Calculations with r2SCAN in the unnamed plane-wave code provide the outward shift of the neighbours, maximum shift of a host atom and density of states near the Fermi level of 6 point defects in crystals that contain magnesium, which are set out in the table below.

```
crystal,crystal structure,defect,mean outward shift of neighbours (Å),max. shift of a host atom (Å),DOS within 0.4 eV of the Fermi level (states/eV per atom)
Mg6GaSb,Pmm2,"Sb vacancy, cell of 31 atoms",-0.06,0.193,0.396
YMgAg,P-62m,"Mg vacancy, cell of 26 atoms",-0.01,0.156,0.808
CaMg2,P6_3/mmc,"Ca vacancy, cell of 35 atoms",0.01,0.127,0.610
MgCd3Se4,R-3m,"Se vacancy (next to 6 Cd), cell of 31 atoms",0.08,0.081,0.120
MgSc,CsCl type,"Sc-on-Mg antisite, cell of 32 atoms",0.04,0.055,1.106
MgHf3N4,Pm-3m,"N vacancy (next to 6 Hf), cell of 31 atoms",0.04,0.042,0.180
```

The largest maximum shift of a host atom in the table is found for the Sb vacancy in Mg6GaSb, namely 0.193 Å, and the smallest for the N vacancy in MgHf3N4, namely 0.042 Å. In most cases, a crystal whose outward shift of the neighbours is larger than that of another has the smaller maximum shift of a host atom of the two, though some pairs depart from this pattern. An exception can be seen in the Se vacancy in MgCd3Se4 compared with the N vacancy in MgHf3N4, since the Se vacancy in MgCd3Se4 has a larger outward shift of the neighbours (0.08 Å as opposed to 0.04 Å) but a larger maximum shift of a host atom (0.081 Å as opposed to 0.042 Å).